### Computed minimum direct gaps for a set of crystals of three elements

This table gives calculated minimum direct gaps for 9 crystals of three elements. The method is r2SCAN, and the program is GPAW. The mean atomic mass in the table follows from the formula alone and needs no calculation.

| crystal | mean atomic mass (u) | minimum direct gap (eV) |
|---|---|---|
| Pb4Se3S (Pm-3m) | 137 | 0.5 |
| Sn4Se3S5 (R3m) | 73 | 1.0 |
| ZrGeC2 (R3m) | 47 | 1.5 |
| CrW3O12 (Cm) | 50 | 1.5 |
| Al2InP3 (Imm2) | 44 | 2.0 |
| Zn4Se3S (P-43m) | 66 | 2.0 |
| KMgP (P4/nmm) | 31 | 2.4 |
| Si5GeN8 (R-3m) | 23 | 3.1 |
| K2CO3 (C2/c) | 23 | 4.7 |

The mean atomic mass and the minimum direct gap tend to move in opposite directions: a higher mean atomic mass usually comes with a smaller minimum direct gap. The tendency does not hold for Zn4Se3S and ZrGeC2. The mean atomic mass of Zn4Se3S is higher (66 u against 47 u), but its minimum direct gap is larger (2.0 eV against 1.5 eV). The largest minimum direct gap belongs to K2CO3 (4.7 eV), the smallest minimum direct gap to Pb4Se3S (0.5 eV).